**Calculated Poisson's ratio, phonon-limited resistivity at 300 K and Drude plasma energy of crystals of two elements**

Here you find 15 crystals of two elements with their Poisson's ratio, phonon-limited resistivity at 300 K and Drude plasma energy, each calculated with r2SCAN in the unnamed code.

```
crystal	structure	Poisson's ratio	resistivity from phonons at 300 K (μΩ cm)	Drude plasma energy (eV)
SnAs	rock salt	0.28	9	8.807
LuS	rock salt	0.30	27	7.375
LiMg	CsCl type	0.22	6	7.282
TaW2	I4/mmm	0.30	4	6.589
LuAu	CsCl type	0.32	18	6.235
YAu	CsCl type	0.35	26	5.530
SrAl2	cubic Laves	0.19	17	5.346
NiB	Cmcm	0.31	10	5.095
ScH2	fluorite	0.20	15	4.850
ZrRu	CsCl type	0.30	6	4.758
MgSc	CsCl type	0.24	22	4.529
NiS	NiAs type	0.45	42	4.473
PtSi2	Pnnm	0.29	27	4.047
Hf2C	CdI2 type	0.31	26	4.027
LaAl2	cubic Laves	0.22	51	3.787
```

This set of crystals shows no clear link between phonon-limited resistivity at 300 K and Poisson's ratio.